# Calculated distance to the site's neighbours and change in volume per atom of point defects in crystals that contain tantalum

The table below lists the distance to the site's neighbours and change in volume per atom of 9 point defects in crystals that contain tantalum, as calculated with PET-OMat-S in UPET 0.3.1.

| crystal | crystal structure | defect | mean distance to neighbours (Å) | change in volume (%) |
|---|---|---|---|---|
| TiTaRe2 | Heusler | W-doped, cell of 32 atoms | 2.727 | 0.2 |
| Ta2VSi3C6 | P3m1 | 4.17% N | 1.961 | −0.3 |
| MgTa2O6 | P4_2/mnm | Ti-doped, cell of 36 atoms | 1.988 | −0.5 |
| Ta2W2Mo | R3m | Ti-doped, cell of 35 atoms | 2.806 | 0.1 |
| TaN | WC type | 12.5% Nb | 2.252 | 0.2 |
| TaWMoN3 | R3 | Pb-doped, +0.75% biaxial strain in the (0001) plane, cell of 24 atoms | 2.459 | 3.1 |
| Ba3SrTa2O9 | P6_3/m | N-doped, cell of 30 atoms | 2.145 | 0.0 |
| TiTaC2 | Pmmn | V-doped, cell of 32 atoms | 2.180 | −0.6 |
| TaCo4W | P-6m2 | 4.17% Fe | 2.363 | 0.1 |

On the whole, crystals with a larger change in volume per atom also have a larger distance to the site's neighbours. One exception is Ta2VSi3C6 with 4.17% N. Its change in volume per atom of −0.3 % exceeds the −0.6 % of V-doped TiTaC2, while its distance to the site's neighbours, at 1.961 Å, is smaller than that of V-doped TiTaC2, at 2.180 Å. The mean change in volume per atom is 1.1 % among the 3 crystals that contain tungsten and −0.2 % among the rest.